Tabulated are calculated bulk modulus and shear modulus (SevenNet-0, SevenNet) for 20 crystals that contain chromium. Unlike the other columns, the mean atomic mass is fixed by the formula alone.

```
crystal            mean atomic mass (u)  bulk modulus (GPa)  shear modulus (GPa)
VCrB2 (Cm)                         31.1               289.5               101.95
TiCrC2 (Fd-3m)                     31.0               270.2               105.52
LaCrO3 (P6_3/mmc)                  47.8               135.4                43.29
CrFe (CsCl type)                   53.9               249.1                62.68
Cr2WB3 (C2/m)                      53.4               316.7                87.88
CrMoC2 (R-3m)                      43.0               251.0                39.49
CrMoN2 (R-3m)                      44.0               199.9                54.76
CrPt2W5 (P-4m2)                   170.2               309.4                58.66
Ti3Nb2Cr3N8 (Pm)                   37.3               188.3                60.84
CrHO2 (Pnma)                       21.3               147.0                62.90
CrFeRh2 (I4/mmm)                   78.4               185.0                40.79
CrMoN2 (Pmm2)                      44.0               342.0                94.89
Cr3MoO8 (Cmmm)                     31.7               163.9                56.01
MnZnCrAl9 (P-6m2)                  34.6                98.0                24.81
TiV2CrO8 (C2/m)                    27.5                81.2                36.47
Cr2MoB12 (Immm)                    22.0               245.8               116.53
Cr2WB3 (Cmcm)                      53.4               314.8                88.78
ZrNbCrN3 (Imm2)                    46.4               281.5                64.21
TiTa3Cr2C6 (P3)                    63.9               192.7                44.59
Ti4CrFe2Cu (R3m)                   52.3               155.5                14.56
```

Where the bulk modulus is higher, the shear modulus is usually higher too. Compared with CrHO2, CrMoC2 has a higher bulk modulus, 251.0 GPa against 147.0 GPa, but a lower shear modulus, 39.49 GPa against 62.90 GPa. CrFe and Cr2MoB12 match closely in bulk modulus, at 249.1 GPa and 245.8 GPa, yet their shear moduli are 62.68 GPa and 116.53 GPa. Such calculations do not show whether all of these crystals can be made, and some exist only on paper.